Here we compare 7 point defects in crystals that contain gold. We calculate their defect formation energy and maximum shift of a host atom with PET-MAD-S 1.6, using UPET 0.3.1.

| crystal | crystal structure | defect | defect formation energy (eV) | max. shift of a host atom (Å) |
|---|---|---|---|---|
| TlAuP2 | R3m | Au-on-P antisite (next to 1 Au and 3 Tl), cell of 28 atoms | -0.277 | 0.5 |
| CdAuSn2 | P-3m1 | Au-on-Cd antisite, cell of 36 atoms | -0.045 | 0.1 |
| Ag3Au | P-6m2 | Au vacancy, cell of 35 atoms | 0.726 | 0.1 |
| YAuPb | half-Heusler | Au vacancy, cell of 23 atoms | 1.210 | 0.2 |
| Ga2InAu2 | P6_3/mmc | B interstitial, cell of 31 atoms | 2.464 | 0.7 |
| Sr4AuPt3As4 | Pmm2 | As vacancy (site 3 of 4), cell of 23 atoms | 2.697 | 0.3 |
| Au | I4/mmm | C interstitial, +1.6% biaxial strain in the (001) plane, cell of 28 atoms | 4.360 | 0.1 |

In this table, the maximum shift of a host atom and the defect formation energy show no clear relation.

The defects are neutral, and their energies refer to atoms exchanged with the pure elements.